### Calculated mean nearest-neighbour distance and surface energy across films with (10-10) faces that contain palladium

This table gives the mean nearest-neighbour distance and surface energy of 13 films with (10-10) faces that contain palladium. Every value was computed with MACE-MPA-0 using MACE 0.3.16.

\begin{tabular}{lrrrr}
\hline
crystal & crystal structure & film & mean nearest-neighbour distance (Å) & surface energy (J/m²) \\
\hline
NiPdSi(10-10) & P-62m & 21.1 Å & 2.358 & 1.7 \\
Ni2Pd(10-10) & CdI2 type & 4.6 Å & 2.415 & 1.8 \\
Co2Pd(10-10) & CdI2 type & 4.6 Å & 2.421 & 1.9 \\
Pd2Si(10-10) & P-62m & 11.3 Å & 2.446 & 1.4 \\
CoPd(10-10) & R-3m & 5.4 Å & 2.494 & 1.7 \\
Pd6SiGe2(10-10) & P-62m & 5.8 Å & 2.497 & 1.2 \\
NiPd(10-10) & R-3m & 6.1 Å & 2.499 & 1.6 \\
FePd(10-10) & R-3m & 3.9 Å & 2.532 & 1.6 \\
MnPdGe(10-10) & P-62m & 16.2 Å & 2.575 & 1.2 \\
Pd2Te3(10-10) & R-3 & 8.1 Å & 2.636 & 0.4 \\
CuPd3Sn4(10-10) & P-3m1 & 10.7 Å & 2.690 & 0.7 \\
LaZnPd2(10-10) & P6\_3/mmc & 11.4 Å & 2.719 & 1.2 \\
PdSb(10-10) & NiAs type & 14.3 Å & 2.738 & 0.6 \\
\hline
\end{tabular}

In general, a higher surface energy goes with a smaller mean nearest-neighbour distance in this table. For Co2Pd(10-10) (surface energy 1.9 J/m², mean nearest-neighbour distance 2.421 Å) and NiPdSi(10-10) (surface energy 1.7 J/m², mean nearest-neighbour distance 2.358 Å), the tendency fails: the higher surface energy belongs to Co2Pd(10-10), yet its mean nearest-neighbour distance is larger. Among all entries, PdSb(10-10) shows the largest mean nearest-neighbour distance (2.738 Å) and NiPdSi(10-10) the smallest (2.358 Å).